# Calculated Drude plasma energy, longitudinal speed of sound, Poisson's ratio and elastic constant C12 for crystals of space group P4/mmm that contain tungsten

We calculated the Drude plasma energy, longitudinal speed of sound, Poisson's ratio and elastic constant C12 for 12 crystals of space group P4/mmm that contain tungsten, using PBEsol in the unnamed plane-wave code, and collected the results in the table that follows.

```
crystal,Drude plasma energy (eV),longitudinal speed of sound (km/s),Poisson's ratio,C12 (GPa)
Ta3W,8.14,4.328,0.358,188.12
TiTaW2,8.03,4.568,0.370,181.26
AgIr2W,7.15,4.625,0.310,130.50
Al2PtW,6.44,5.068,0.314,86.50
TiAlW2,4.99,5.071,0.305,172.60
TaW2Mo,7.00,5.206,0.305,222.64
Ti2NiW,4.80,5.239,0.347,182.03
Ta2WMo3,7.25,5.388,0.311,164.62
Ti3Al2W,2.85,5.835,0.296,127.31
AlRh2W,5.27,6.055,0.261,108.19
TaWSi2Ge2,3.93,6.114,0.185,143.51
Ru3WSi2,5.57,6.498,0.297,140.75
```

Looking across the table, a higher longitudinal speed of sound tends to come with a lower Poisson's ratio. The tendency does not hold for every pair. Ti2NiW has the higher longitudinal speed of sound (5.239 km/s against 4.625 km/s for AgIr2W), yet its Poisson's ratio of 0.347 is higher than that of AgIr2W, at 0.310. The longitudinal speed of sound of AlRh2W is 6.055 km/s and that of TaWSi2Ge2 is 6.114 km/s, about the same. Their Poisson's ratios, though, come out quite different: 0.261 and 0.185. TiTaW2 comes out with the highest Poisson's ratio in the table, 0.370, while TaWSi2Ge2 has the lowest, 0.185.